## Crystals that contain oxygen: calculated formation energy and band gap

The following values of formation energy and band gap for 16 crystals that contain oxygen are calculated, not measured. The calculations used PBE as implemented in VASP 6.6.1.

```
crystal,formation energy (eV/atom),band gap (eV)
InCuO (C2/m),-0.451,0.0
AlInHgSe2O2 (C2),-1.049,0.8
AlInCu2O4 (P3m1),-1.268,0.0
Ti2CO (R-3m),-1.805,0.0
SrMn2O3 (Cmmm),-1.837,0.0
HfSnPb2O6 (I4/m),-1.995,2.4
TiMn3O6 (R3),-2.051,0.4
CaZrRuPbO6 (F-43m),-2.095,0.0
AlTlSiO4 (P6_3),-2.508,4.3
SrCaZrFeO6 (F-43m),-2.586,0.0
Hf2TiGeO8 (P-4m2),-2.760,1.3
La2AlFeO6 (R-3),-2.784,0.6
TiSi3O8 (C2),-2.856,4.3
Ba3CaNb2O9 (P6_3/mmc),-2.985,3.2
ZrTiO4 (Pmmm),-3.168,1.9
MgHf2O5 (Cmcm),-3.352,4.9
```

Crystals with a higher formation energy generally have a smaller band gap, though not without exception. The tendency does not hold for AlInHgSe2O2 and CaZrRuPbO6. Although AlInHgSe2O2 has a higher formation energy (-1.049 eV/atom, against -2.095 eV/atom for CaZrRuPbO6), its band gap of 0.8 eV is larger than the 0.0 eV of CaZrRuPbO6. The 3 crystals that contain hafnium have a mean band gap of 2.9 eV. For the remainder the mean is 1.2 eV.

As is usual for PBE, the calculated band gaps are likely to be smaller than those measured.